In the table below are the formation energy, mean nearest-neighbour distance, maximum atomic spin moment and density of 11 crystals that contain iron. These values were not taken from elsewhere but calculated by us with PBE in VASP.

| crystal | structure | formation energy (eV/atom) | mean nearest-neighbour distance (Å) | max. spin moment of an atom (μB) | density (g/cm³) |
|---|---|---|---|---|---|
| Mn2Fe2N | Cmmm | −0.058 | 1.90 | 2.34 | 7.321 |
| FeCo2 | P-3m1 | 0.041 | 2.48 | 2.46 | 8.587 |
| Fe2Co7Pt | P3m1 | 0.068 | 2.48 | 2.51 | 10.188 |
| Fe3Co | Cmmm | −0.012 | 2.45 | 2.54 | 8.175 |
| Fe2SeS | P2_1/m | −0.166 | 2.33 | 2.60 | 6.019 |
| Fe3Ni2 | P4/mmm | −0.030 | 2.50 | 2.63 | 8.305 |
| LiFeNiPt | Pmmm | −0.195 | 2.53 | 3.01 | 10.451 |
| MnFeNi5Pt | Immm | −0.154 | 2.52 | 3.44 | 10.395 |
| ZnFeO2 | Pmmm | −1.036 | 2.16 | 3.47 | 6.253 |
| Ti2FeRuO6 | R3 | −2.075 | 1.96 | 3.51 | 5.506 |
| Sc2CrFeO6 | R3 | −2.558 | 1.99 | 3.82 | 4.463 |

Of all the entries, LiFeNiPt shows the highest density, namely 10.451 g/cm³, and Sc2CrFeO6 the lowest, namely 4.463 g/cm³. As the mean nearest-neighbour distance becomes larger, the density generally becomes higher as well, though a few crystals may depart from this pattern.

The comparison between Fe2SeS and Mn2Fe2N runs the other way. Although the mean nearest-neighbour distance of Fe2SeS is larger, at 2.33 Å against 1.90 Å, its density is lower, at 6.019 g/cm³ against 7.321 g/cm³. Taking the mean density separately, we obtain 10.345 g/cm³ for the 3 crystals that contain platinum and 6.829 g/cm³ for all others. The volumes from PBE are, as a rule, slightly larger than measured, leading to densities that are slightly too low. It should be kept in mind that these calculations say nothing about whether every crystal listed can be synthesised, and some are known only from theory.